Below, 13 crystals that contain gallium are listed together with their density, effective hole mass and effective electron mass, which were obtained from r2SCAN+D3(BJ) calculations in VASP 6.6.1.

\begin{tabular}{lrrrr}
\hline
crystal & structure & density (g/cm³) & hole mass (mₑ) & electron mass (mₑ) \\
\hline
GaB7N8 & Imm2 & 2.746 & 0.785 & 0.62 \\
Ga2In2Se3S & Cm & 5.066 & 0.284 & 0.14 \\
GaTlS2 & P3m1 & 5.832 & 0.266 & 0.14 \\
Ga2SeS & Cm & 4.473 & 0.362 & 0.32 \\
GaAlAs2 & Cm & 4.546 & 0.244 & 0.14 \\
Ga5InSe6 & Cm & 5.122 & 0.297 & 0.14 \\
GaIn3Se2S2 & R3m & 4.966 & 0.342 & 0.18 \\
Al3Ga3Sb2As3P & P31m & 4.563 & 0.220 & 0.27 \\
AlGa2Tl3TeSe5 & Cm & 6.300 & 0.192 & 0.11 \\
GaInTeSe & P6\_3mc & 5.415 & 0.243 & 0.11 \\
GaSe & R3m & 5.046 & 0.313 & 0.14 \\
GaB5P3N3 & Amm2 & 2.726 & 0.230 & 0.23 \\
GaAs & zinc blende & 5.354 & 0.124 & 0.06 \\
\hline
\end{tabular}

A tendency is seen for the density to fall as the effective electron mass rises: a larger effective electron mass mostly goes with a lower density. Against the trend, a larger effective electron mass is found for GaTlS2 than for GaAs (0.14 mₑ and 0.06 mₑ), whereas the density of GaTlS2 is higher: 5.832 g/cm³, compared with 5.354 g/cm³.